Here are distance to the site's neighbours and change in volume per atom for 11 point defects in crystals that contain oxygen. All values come from PET-OMat-S calculations run in UPET 0.3.1.

| crystal | crystal structure | defect | mean distance to neighbours (Å) | change in volume (%) |
|---|---|---|---|---|
| ReWO6 | Pmma | 8.33% As | 2.5036 | 7.286 |
| Li2HfMoO6 | R3 | Nb-doped, cell of 40 atoms | 2.0145 | 1.534 |
| MoO3 | ReO3 type | Nb-doped, cell of 32 atoms | 1.9753 | 1.478 |
| LaAlO3 | R-3c | Ti-doped, cell of 40 atoms | 1.9644 | 1.288 |
| Rb2Hf2O5 | P4/mmm | Sr-doped, cell of 36 atoms | 3.1842 | 0.025 |
| LiTa2AgO6 | R3 | W-doped, cell of 40 atoms | 2.0080 | -0.024 |
| SnSiO4 | P2 | V-doped, cell of 36 atoms | 1.8102 | -0.121 |
| LuYO3 | P3m1 | 11.1% Zr | 2.2288 | -0.600 |
| SnO2 | P4_2/mnm | Fe-doped, cell of 24 atoms | 2.0396 | -1.495 |
| RbYO2 | R-3m | Zr-doped, cell of 28 atoms | 2.1748 | -1.552 |
| CdO | zinc blende | Al-doped, cell of 32 atoms | 1.8183 | -3.092 |

There is no obvious pattern linking distance to the site's neighbours to change in volume per atom among these crystals. Of all crystals in the table, ReWO6 with 8.33% As has the largest change in volume per atom (7.286 %) and Al-doped CdO the smallest change in volume per atom (-3.092 %).